**A survey of maximum atomic spin moment and degree of spin polarisation near the Fermi level in crystals that contain palladium**

All entries in the table below, the maximum atomic spin moment and degree of spin polarisation near the Fermi level of 13 crystals that contain palladium, are results of calculations with PBE performed in FLEUR MaX-R8.1. The crystal structures had been relaxed beforehand with PBEsol.

| crystal | max. spin moment of an atom (μB) | degree of spin polarisation (%) |
|---|---|---|
| FeCo2Pd5 (Pm) | 3.0 | 66.7 |
| Co4NiPd3 (Amm2) | 1.9 | 71.3 |
| NiPd (R-3m) | 0.8 | 76.7 |
| CoNiPdPt (Pmmm) | 2.0 | 68.6 |
| Ni2Pd (P-3m1) | 0.8 | 76.4 |
| Fe2Co3Pd3 (P-4m2) | 3.0 | 62.0 |
| Co2Ni2Pd (R-3m) | 1.8 | 72.6 |
| FeCoAuPd (Pmmm) | 3.0 | 64.2 |
| Fe4Co5Pd (Cmmm) | 2.6 | 63.0 |
| ZnCo3PdPt3 (P4mm) | 1.9 | 63.3 |
| FePd (R-3m) | 2.9 | 67.9 |
| CoNiPd2 (P2/m) | 2.0 | 77.1 |
| FePd2Pt (Pmmm) | 3.1 | 31.4 |

The 6 crystals that contain iron have a mean maximum atomic spin moment of 2.9 μB, the others one of 1.6 μB. Crystals with a larger maximum atomic spin moment mostly show a lower degree of spin polarisation near the Fermi level, even if a few do not follow this pattern. The tendency breaks down for FeCo2Pd5 and Fe4Co5Pd: FeCo2Pd5 has the larger maximum atomic spin moment of the two (3.0 μB against 2.6 μB), yet its degree of spin polarisation near the Fermi level (66.7 %) is higher than that of Fe4Co5Pd (63.0 %). The same kind of deviation appears for FePd relative to ZnCo3PdPt3. Here FePd has the larger maximum atomic spin moment, 2.9 μB against 1.9 μB, and yet a degree of spin polarisation near the Fermi level of 67.9 %, which is higher than the value of 63.3 % for ZnCo3PdPt3.

Not every crystal considered here need be one that can be made. Some exist only on paper, and calculations of this kind cannot settle the question.